The table lists the volume per atom and formation energy of 15 crystals that contain sulfur, as calculated with optB88-vdW in CP2K. No calculation is involved in the mean atomic mass, which is given by the formula of each crystal.

\begin{tabular}{lrrr}
\hline
crystal & volume per atom (Å³) & mean atomic mass (u) & formation energy (eV/atom) \\
\hline
Lu2CdS4 (spinel) & 24.558 & 84.37 & -1.9137 \\
Y4Sb2S3 (P-6m2) & 27.647 & 77.26 & -1.7269 \\
BaCSNCl (P2\_1/m) & 23.191 & 46.17 & -1.3372 \\
Ba2C2S2IN2Cl (Pm) & 25.337 & 55.32 & -1.2146 \\
TaMoS4 (P-3m1) & 18.926 & 67.52 & -1.2142 \\
WMoS4 (Cm) & 18.235 & 68.01 & -1.1012 \\
ZrSnSe2S2 (P3m1) & 25.206 & 72.00 & -0.9898 \\
ReWMo2S8 (Imm2) & 18.167 & 68.20 & -0.9541 \\
TiSn3Se3S5 (Pm) & 23.969 & 66.77 & -0.6337 \\
WTeS (P6\_3mc) & 22.187 & 114.50 & -0.4407 \\
In2TeS (Ima2) & 30.333 & 97.32 & -0.4205 \\
SnSeS (P2/m) & 25.497 & 76.58 & -0.3640 \\
Mo2Te3S (P3m1) & 24.527 & 101.13 & -0.3629 \\
WS3 (P4/nmm) & 29.359 & 70.00 & -0.2733 \\
PtSeS (I2\_12\_12\_1) & 20.963 & 102.04 & 0.0511 \\
\hline
\end{tabular}

Among the crystals listed, In2TeS has the largest volume per atom, at 30.333 Å³, and ReWMo2S8 the smallest, at 18.167 Å³. In the present data, the volume per atom and the mean atomic mass are not related in any evident way. The mean volume per atom is 19.964 Å³ among the 4 crystals that contain molybdenum and 25.295 Å³ among the others.